Calculated values of elastic constant C44, formation energy, shear modulus and volume per atom follow for 15 crystals of three elements. Method: MACE-MPA-0. Program: MACE 0.3.16.

| crystal | C44 (GPa) | formation energy (eV/atom) | shear modulus (GPa) | volume per atom (Å³) |
|---|---|---|---|---|
| TiTa2Ru3 (P-3m1) | 25.71 | −0.47 | 26.6 | 15.4 |
| YTaMo4 (F-43m) | 56.59 | 0.08 | 50.9 | 18.3 |
| FeCuSe2 (P3m1) | 11.93 | −0.11 | 11.2 | 21.4 |
| VWN2 (P3m1) | 15.76 | −0.53 | 20.1 | 10.9 |
| Sn2SeO3 (R-3m) | 39.66 | −1.27 | 36.2 | 17.6 |
| Zn7HgS8 (P3m1) | 25.13 | −0.72 | 28.5 | 21.0 |
| Ni4P3S5 (R3) | 66.99 | −0.34 | 60.0 | 14.6 |
| Si5Ge5Sn2 (P3m1) | 28.53 | 0.08 | 32.3 | 23.9 |
| MgZn3O4 (P4/mmm) | 94.96 | −1.78 | 75.0 | 10.1 |
| CoRu2W (P-6m2) | 94.03 | 0.12 | 108.1 | 13.8 |
| Ta2MoN3 (P-6) | 83.37 | −0.74 | 68.5 | 11.0 |
| TiAlNi2 (Heusler) | 92.39 | −0.62 | 54.8 | 12.7 |
| NaSbO3 (cubic perovskite) | 80.64 | −1.65 | 99.6 | 12.5 |
| Al5CuRu4 (P-6m2) | 85.27 | −0.41 | 73.8 | 13.9 |
| HfCo2Ge (P4/mmm) | 56.66 | −0.28 | 40.4 | 14.0 |

Crystals with a higher shear modulus mostly have a higher elastic constant C44 as well. Not every pair follows the tendency. NaSbO3 has a higher shear modulus than TiAlNi2 (99.6 GPa and 54.8 GPa), but its elastic constant C44 is lower (80.64 GPa and 92.39 GPa). The elastic constant C44 ranges from 11.93 GPa for FeCuSe2 to 94.96 GPa for MgZn3O4.